# Values of density, bulk modulus and elastic constant C11 in crystals that contain phosphorus

What follows is a table of density, bulk modulus and elastic constant C11 for 8 crystals that contain phosphorus, computed with PET-OMAD-S in UPET 0.3.1. The mean atomic mass column did not need any calculation, since it comes straight from the chemical formula.

```
crystal           density (g/cm³)  bulk modulus (GPa)  mean atomic mass (u)  C11 (GPa)
TiP (rock salt)              4.37                 145                  39.4        329
Al3P2N (P3m1)                2.58                  99                  26.2        151
P2Se (I4_1/amd)              4.62                  88                  47.0        142
Zn6As3P (R-3m)               5.55                  72                  64.8         99
Li2PbPN (P4/mmm)             5.81                  64                  53.2        113
Ga2SbP (I-42d)               5.10                  63                  73.0         97
Rb3Lu2P3 (R-3m)              3.74                  25                  87.4         47
Na3PSe4 (I-43m)              3.65                  23                  52.0         39
```

The bulk modulus and the elastic constant C11 mostly move together in this table, with a higher bulk modulus usually meaning a higher elastic constant C11. Compare Zn6As3P with Li2PbPN: the bulk modulus is 72 GPa for Zn6As3P and 64 GPa for Li2PbPN, so Zn6As3P has the higher bulk modulus. Even so, its elastic constant C11 of 99 GPa is lower than the 113 GPa of Li2PbPN. The elastic constant C11 is highest for TiP (329 GPa) and lowest for Na3PSe4 (39 GPa).